## Band gap and effective electron mass of crystals of space group I-42m

For 13 crystals of space group I-42m, band gap and effective electron mass were calculated with mBJ, using VASP. The results are tabulated below. The crystal structures used here had been relaxed with r2SCAN. The mean atomic mass column comes from the chemical formula, not from the calculations.

```
crystal     mean atomic mass (u)  band gap (eV)  electron mass (mₑ)
AlAgHg2Se4                   106           0.95               0.127
Zn2AlAgTe4                    97           2.09               0.175
Zn2AlAgSe4                    73           2.37               0.199
Mg2GaAgSe4                    68           2.55               0.237
NaLaPb2O6                     67           0.71               0.269
Al4As3P                       45           2.12               0.347
ZrHf2SnSe8                   100           0.86               0.663
HfAl2PbO6                     54           3.53               1.125
ZrHf2SnO8                     58           5.25               1.481
ScTi2AgO6                     34           1.74               1.752
ScTi2CuO6                     30           0.37               1.950
Zr2HfTiO8                     45           4.38               3.711
NaLaZr2O6                     44           4.11               3.986
```

- As a rule, the mean atomic mass is lower in crystals whose effective electron mass is larger.
- The tendency does not hold for ZrHf2SnSe8 and Mg2GaAgSe4. Despite a larger effective electron mass (0.663 mₑ against 0.237 mₑ), ZrHf2SnSe8 has a higher mean atomic mass, 100 u against 68 u.
- The 4 crystals that contain zirconium have a mean effective electron mass of 2.460 mₑ. The others average 0.687 mₑ.